The density of states near the Fermi level and surface energy of films that contain molybdenum from calculation

The table lists the calculated density of states near the Fermi level and surface energy of 14 films that contain molybdenum, obtained with PBE in VASP.

```
crystal        crystal structure    film  DOS within 0.2 eV of the Fermi level (states/eV per atom)  surface energy (J/m²)
Ti3Mo4(110)                 C2/m   4.2 Å                                                        1.5                    2.5
MnMo(100)                   Cmmm   6.2 Å                                                        1.3                    2.6
WMo6(110)                   C2/m   4.3 Å                                                        1.2                    2.9
TaMo2(110)                  Fmmm   5.3 Å                                                        1.1                    2.9
TiMo2(010)                  Fmmm   9.1 Å                                                        1.1                    2.4
VPt4Mo(100)                 C2/m  16.8 Å                                                        0.9                    2.3
NbWMo(010)                  Fmm2   9.1 Å                                                        0.9                    2.8
TaWMo2(010)                 Cmm2   9.1 Å                                                        0.8                    2.8
Mo2N(11-20)                 R-3m   4.4 Å                                                        0.8                    2.6
Ti3MoN2(100)                Imm2   6.3 Å                                                        0.8                    1.8
W2MoSi6(100)                Fmmm   6.8 Å                                                        0.7                    2.2
TiMoCS(11-20)              P-6m2   8.0 Å                                                        0.6                    1.6
WMoN2(100)                  Pnnm   4.9 Å                                                        0.4                    1.6
MoP(11-20)               WC type   4.9 Å                                                        0.4                    2.2
```

In general, the surface energy is higher for crystals whose density of states near the Fermi level is higher. One exception is TiMo2(010), whose density of states near the Fermi level (1.1 states/eV per atom) is higher than that of TaWMo2(010) (0.8 states/eV per atom) while its surface energy (2.4 J/m²) is lower than that of TaWMo2(010) (2.8 J/m²). Averaged over the 3 crystals that contain nitrogen, the surface energy is 2.0 J/m². The remaining crystals average 2.5 J/m².